Table of substitution energy, maximum atomic spin moment, maximum gap near the Fermi level and distance to the site's neighbours, point defects in crystals that contain chlorine

The table lists substitution energy, maximum atomic spin moment, maximum gap near the Fermi level and distance to the site's neighbours for 7 point defects in crystals that contain chlorine, calculated with PBEsol in VASP.

```
crystal,crystal structure,defect,substitution energy (eV),max. spin moment of an atom (μB),max. gap near the Fermi level (eV),mean distance to neighbours (Å)
MnH4Cl2O2,C2/m,"Se-doped, cell of 36 atoms",1.968,4.447,0.48,2.1542
Rb2AgMoCl6,Fm-3m,"S-doped, cell of 30 atoms",1.222,2.377,0.67,2.3309
Cs2ReCl6,Fm-3m,"S-doped, cell of 36 atoms",1.544,2.284,0.51,2.1665
Li3ClO,Pm-3m,"N-doped, cell of 40 atoms",6.077,0.521,3.71,1.9806
CsCl,CsCl type,"Se-doped, cell of 32 atoms",3.401,0.478,3.96,3.5932
Mg4AsCl5,P-62m,"Te-doped, cell of 30 atoms",3.120,0.420,1.67,2.7442
K2PdCl4,P4/mmm,"Sb-doped, cell of 28 atoms",0.218,0.314,1.67,2.6325
```

Maximum gap near the Fermi level is largest for Se-doped CsCl, at 3.96 eV, and smallest for Se-doped MnH4Cl2O2, at 0.48 eV. Maximum gap near the Fermi level and maximum atomic spin moment tend to move in opposite directions: where maximum gap near the Fermi level is larger, maximum atomic spin moment is usually smaller. Se-doped CsCl and Sb-doped K2PdCl4 break the pattern. Maximum gap near the Fermi level: 3.96 eV for Se-doped CsCl, 1.67 eV for Sb-doped K2PdCl4. Maximum atomic spin moment: 0.478 μB for Se-doped CsCl, 0.314 μB for Sb-doped K2PdCl4, so the maximum atomic spin moment of Se-doped CsCl is larger.

Defects are neutral, and the pure elements serve as the source and sink for exchanged atoms.